# Calculated maximum zone-centre phonon frequency without LO shift and minimum optical phonon frequency of crystals of three elements

The table below holds 8 crystals of three elements. Its columns give the maximum zone-centre phonon frequency without LO shift and minimum optical phonon frequency. The values come from calculations with PBEsol in GPAW. The mean atomic mass is not a calculated result. It follows directly from the formula.

```
crystal   structure  max. phonon at Γ, no LO shift (cm⁻¹)  mean atomic mass (u)  min. optical phonon at Γ (cm⁻¹)
TaNb2N3         R32                                 576.7                  68.1                            248.3
Hg4Te3Se       P3m1                                 160.8                 158.0                             17.9
GaPt2W      Heusler                                 149.9                 160.9                             72.6
Cs3AgGe4       Pmmn                                 266.6                  99.6                             20.3
W6Si2Ge       P-62m                                 382.8                 136.9                             42.4
AgAsO3          R3m                                 872.4                  46.2                           -138.8
Cd4TeS3        P3m1                                 287.5                  84.2                             25.6
V2CrFe       P4/mmm                                 361.6                  52.4                            158.0
```

The maximum zone-centre phonon frequency without LO shift and the minimum optical phonon frequency show no clear relation in this table. The highest minimum optical phonon frequency in the table is that of TaNb2N3. The lowest is that of AgAsO3. Read the negative entries in this table as imaginary phonon frequencies. Such frequencies indicate that the crystal is not stable in the given structure.